Density of states near the Fermi level, distance to the site's neighbours and change in volume per atom of point defects in crystals that contain cadmium

This data set holds 7 point defects in crystals that contain cadmium with their density of states near the Fermi level, distance to the site's neighbours and change in volume per atom, all calculated with PBEsol using VASP 6.6.1.

```
crystal    crystal structure                      defect  DOS within 0.4 eV of the Fermi level (states/eV per atom)  mean distance to neighbours (Å)  change in volume (%)
Na5Cd2As3             I4/mmm                      10% Ba                                                       0.17                            3.356                   6.9
Cd6SnSb               P4/mmm                    8.33% Pb                                                       0.43                            3.232                   2.5
Cd                       hcp                    4.17% Li                                                       0.29                            3.035                  -0.8
Al5Cd2                I4/mmm  Ag-doped, cell of 35 atoms                                                       0.37                            2.930                  -1.0
Li6ZnCd                 R-3m  Cu-doped, cell of 32 atoms                                                       0.41                            2.859                  -2.5
CdCuSe2                  R3m                    12.5% Cl                                                       0.50                            2.583                   1.3
Nb2Cd3P4               P-43m  Al-doped, cell of 36 atoms                                                       0.55                            2.387                  -1.0
```

- Where the distance to the site's neighbours was larger, the change in volume per atom was mostly larger too.
- Ag-doped Al5Cd2 and CdCuSe2 with 12.5% Cl did not fit this. The distance to the site's neighbours of Ag-doped Al5Cd2 was larger (2.930 Å against 2.583 Å), but its change in volume per atom, -1.0 %, was smaller than the 1.3 % of CdCuSe2 with 12.5% Cl.
- The change in volume per atom ranged from -2.5 % for Cu-doped Li6ZnCd to 6.9 % for Na5Cd2As3 with 10% Ba.